Work function and density of states near the Fermi level of films with (101) faces

This data set holds 9 films with (101) faces with their work function and density of states near the Fermi level, all calculated with HSE06 using the unnamed plane-wave code. All crystal structures came from an earlier relaxation with r2SCAN.

```
crystal	crystal structure	film	work function (eV)	DOS within 0.2 eV of the Fermi level (states/eV per atom)
TaMoN(101)	P4/nmm	5.7 Å	4.6	0.52
Zr2TaGe2(101)	P4/mbm	9.9 Å	3.8	0.44
NbRh(101)	P4/mmm	9.1 Å	4.5	0.65
Hf3Si2(101)	P4/mbm	9.6 Å	3.7	0.55
V5S4(101)	I4/m	5.9 Å	3.8	0.34
Cu2Ag3(101)	P4/nmm	11.2 Å	4.1	0.25
V8Pt(101)	I4/mmm	5.7 Å	3.8	0.74
TiAu4(101)	I4/m	13.5 Å	5.0	0.36
VMo4Si2Ge(101)	I4/mcm	6.5 Å	4.3	0.46
```

The work function was largest for TiAu4(101) and smallest for Hf3Si2(101), with values of 5.0 eV and 3.7 eV. No clear connection between the density of states near the Fermi level and the work function appeared in these data.